For 8 point defects in crystals that contain palladium, density of states near the Fermi level and substitution energy were calculated with PBE in SIESTA 5.4.2 and are tabulated below.

```
crystal    crystal structure                      defect  DOS within 0.4 eV of the Fermi level (states/eV per atom)  substitution energy (eV)
Pd2Si                  P-62m  Ge-doped, cell of 27 atoms                                                       0.22                     0.761
PdSbTe                 P2_13  Pt-doped, cell of 24 atoms                                                       0.44                    -0.045
PdTeSe                  P3m1  Br-doped, cell of 27 atoms                                                       0.45                    -0.164
CoPdO2                  R-3m  Fe-doped, cell of 28 atoms                                                       0.48                    -0.176
PdSe2                   Pa-3   S-doped, cell of 24 atoms                                                       0.56                     0.130
Ti2ZnPd                 P4mm  In-doped, cell of 32 atoms                                                       0.68                     0.302
LiPd3             Cu3Au type  In-doped, cell of 32 atoms                                                       0.84                    -0.325
Pd3Ru3Re2               C2/m  Au-doped, cell of 32 atoms                                                       1.08                     0.398
```

Of all entries, Ge-doped Pd2Si has the highest substitution energy, at 0.761 eV, and In-doped LiPd3 the lowest, at -0.325 eV. The density of states near the Fermi level and the substitution energy show no clear relation in this table.

The defects are neutral, and their energies are for atoms exchanged with the pure elements.